Table: extinction coefficient at 589 nm, maximum zone-centre phonon frequency without LO shift and volume per atom of crystals that contain molybdenum

Below are the extinction coefficient at 589 nm, maximum zone-centre phonon frequency without LO shift and volume per atom of 6 crystals that contain molybdenum. None of these values is measured: each was calculated with PBEsol, using VASP 6.6.1.

```
crystal         structure  extinction coefficient at 589 nm  max. phonon at Γ, no LO shift (cm⁻¹)  volume per atom (Å³)
Nb2MoO8              Cmm2                             0.025                                 938.6                 13.86
Ta2MoO8              Cmm2                             0.067                                 954.5                 13.80
V2MoO8               Cmm2                             0.248                                 969.4                 12.84
BaMoO3   cubic perovskite                             1.121                                 560.9                 13.01
MoPbO3   cubic perovskite                             2.364                                 582.8                 12.56
Mo3P2              P4/mbm                             4.251                                 419.2                 13.81
```

Mo3P2 has the highest extinction coefficient at 589 nm in the table, at 4.251, whereas the lowest extinction coefficient at 589 nm belongs to Nb2MoO8, at 0.025. If the crystals are compared in pairs, the one with the higher maximum zone-centre phonon frequency without LO shift usually has the lower extinction coefficient at 589 nm. The trend does not hold everywhere. Compare V2MoO8 and Nb2MoO8, with a maximum zone-centre phonon frequency without LO shift of 969.4 cm⁻¹ and 938.6 cm⁻¹ respectively. Although V2MoO8 has the higher maximum zone-centre phonon frequency without LO shift, its extinction coefficient at 589 nm of 0.248 is higher than the 0.025 found for Nb2MoO8. The extinction coefficient at 589 nm does not change in one direction along the series V2MoO8 0.248, Nb2MoO8 0.025, Ta2MoO8 0.067, even though only one element is replaced down its group.